This table covers 14 crystals of space group C2/m that contain oxygen. Its columns give the formation energy, band gap on the k-point mesh and maximum atomic spin moment. The numbers come from PBE+U calculations run in VASP. Zero stands for any gap under 0.1 eV. Note the mean atomic mass in the table. It depends only on the formula and is not a calculation result.

| crystal | formation energy (eV/atom) | gap on the k-point mesh (eV) | max. spin moment of an atom (μB) | mean atomic mass (u) |
|---|---|---|---|---|
| Mn3ZnAg4O8 | -1.260 | 0.00 | 3.9 | 49.35 |
| Ba2NiAs2O8 | -2.307 | 2.70 | 1.8 | 47.01 |
| V4Bi2O11 | -2.234 | 1.15 | 1.1 | 46.92 |
| KLa2VO6 | -3.195 | 2.58 | 0.0 | 46.39 |
| Ba2CaV3O9 | -2.842 | 1.19 | 1.1 | 40.77 |
| V3CoHgO10 | -1.865 | 0.64 | 3.0 | 38.16 |
| K2Nb4Fe2O13 | -2.689 | 1.38 | 3.7 | 36.64 |
| KMnMo2O8 | -2.120 | 1.51 | 3.8 | 34.49 |
| Mn6FeO8 | -1.682 | 0.00 | 4.5 | 34.23 |
| V7SbO12 | -2.255 | 0.71 | 2.0 | 33.52 |
| Li3NbCo4O8 | -1.966 | 2.09 | 2.7 | 29.84 |
| V2CrCuO8 | -1.965 | 0.00 | 2.8 | 28.78 |
| LiTiVO4 | -2.947 | 1.22 | 1.9 | 24.25 |
| Li7Mn2Co3O12 | -1.986 | 1.73 | 3.1 | 21.97 |

Which crystal has the highest formation energy? The answer is Mn3ZnAg4O8, with -1.260 eV/atom. The lowest formation energy is found for KLa2VO6, with -3.195 eV/atom. A pattern appears when we sort by maximum atomic spin moment. As the maximum atomic spin moment becomes larger, the formation energy mostly becomes higher. Some crystals may break the pattern. Take K2Nb4Fe2O13 and Li3NbCo4O8 as a counterexample. Their maximum atomic spin moment values are 3.7 μB and 2.7 μB. Their formation energy values are -2.689 eV/atom and -1.966 eV/atom. So K2Nb4Fe2O13 has the larger maximum atomic spin moment, but its formation energy is lower. KMnMo2O8 and V3CoHgO10 give a further exception. Look first at the maximum atomic spin moment. KMnMo2O8 has 3.8 μB, and V3CoHgO10 has 3.0 μB. Now look at the formation energy. KMnMo2O8 has -2.120 eV/atom, and V3CoHgO10 has -1.865 eV/atom. So the formation energy of KMnMo2O8 is lower, even though its maximum atomic spin moment is larger. Let us compare averages. The 4 crystals that contain manganese have a mean formation energy of -1.762 eV/atom. The rest have a mean formation energy of -2.426 eV/atom. Not every crystal here has been made. Some exist only on paper, and calculations of this kind cannot tell us which ones can be.